For 8 crystals that contain strontium, band gap and elastic constant C13 were calculated with r2SCAN using the unnamed plane-wave code. The results are given below.

```
crystal         structure  band gap (eV)  C13 (GPa)
SrNiCl6              R-3m            0.3       21.3
BaSr3Sb2O            I4mm            1.2       21.9
BaSr2CaSb2O          I4mm            1.3       21.9
SrMnSO6              P312            1.9       64.3
SrTiO3             I4/mcm            2.3      121.6
BaSrMn2F12           R-3m            3.4       34.5
SrCaO2             P4/mmm            3.9       53.3
Sr3TaGa3Si2O14       P321            4.7       75.9
```

Band gap ranges from 0.3 eV for SrNiCl6 to 4.7 eV for Sr3TaGa3Si2O14. On the whole, band gap follows elastic constant C13. Entries with a higher elastic constant C13 mostly show a larger band gap.

SrMnSO6 and BaSrMn2F12 deviate from this tendency. SrMnSO6 has the higher elastic constant C13 of the two (64.3 GPa against 34.5 GPa), yet its band gap is smaller than that of BaSrMn2F12 (1.9 eV against 3.4 eV). Another exception occurs for SrTiO3 relative to SrCaO2. Elastic constant C13: 121.6 GPa for SrTiO3, 53.3 GPa for SrCaO2, so the elastic constant C13 of SrTiO3 is higher. Band gap: 2.3 eV for SrTiO3, 3.9 eV for SrCaO2, so the band gap of SrTiO3 is smaller.